# Crystals that contain zirconium compared by volume per atom and density of states near the Fermi level

Listed below are 8 crystals that contain zirconium together with their volume per atom and density of states near the Fermi level, as calculated in SIESTA at the optB88-vdW level.

| crystal | structure | volume per atom (Å³) | DOS within 0.2 eV of the Fermi level (states/eV per atom) |
|---|---|---|---|
| ZrHg3 | Cu3Au type | 20.8 | 0.812 |
| ZrAg | P4/nmm | 20.2 | 0.572 |
| ZrPt2GeN4 | Cm | 13.9 | 0.545 |
| CaLi2ZrAs4 | P4mm | 19.5 | 0.344 |
| Zr3TaC4 | Cmmm | 12.6 | 0.224 |
| ZrH2 | I4/mmm | 9.2 | 0.223 |
| Zr3Te2Se4 | P3m1 | 27.9 | 0.164 |
| Zr2Hf2PC3 | R-3m | 14.2 | 0.164 |

Sorting the crystals by volume per atom does not bring any clear order to the density of states near the Fermi level. For the volume per atom, the extremes are Zr3Te2Se4 (27.9 Å³) and ZrH2 (9.2 Å³), the former being the largest and the latter the smallest.